## Calculated density and elastic constant C44 of crystals that contain mercury

Calculations with rev-vdW-DF2 in VASP 6.6.1 give the density and elastic constant C44 of the 10 crystals that contain mercury listed below.

```
crystal	density (g/cm³)	C44 (GPa)
HgCl (I4/mmm)	7.110	8.4
HgO (P3_221)	10.806	12.9
HgI (I4/mmm)	7.674	7.1
HgGeSe (P3m1)	7.587	10.7
Hg2ICl (I4mm)	7.319	4.2
HgSnS2 (R3m)	6.065	4.6
HgF (I4/mmm)	9.711	11.3
HgBr (I4/mmm)	7.618	8.2
HgS (P3_221)	7.999	18.4
HgCl2 (R-3m)	5.809	5.1
```

HgS has the highest elastic constant C44 in the table, 18.4 GPa, and Hg2ICl has the lowest, at 4.2 GPa. There is a tendency for the density to be higher in crystals whose elastic constant C44 is higher. The tendency does not hold for HgCl and HgI. The elastic constant C44 of HgCl is higher (8.4 GPa against 7.1 GPa), but its density is lower (7.110 g/cm³ against 7.674 g/cm³). For the elastic constant C44, the mean is 5.9 GPa over the 3 crystals that contain chlorine and 10.5 GPa over all others.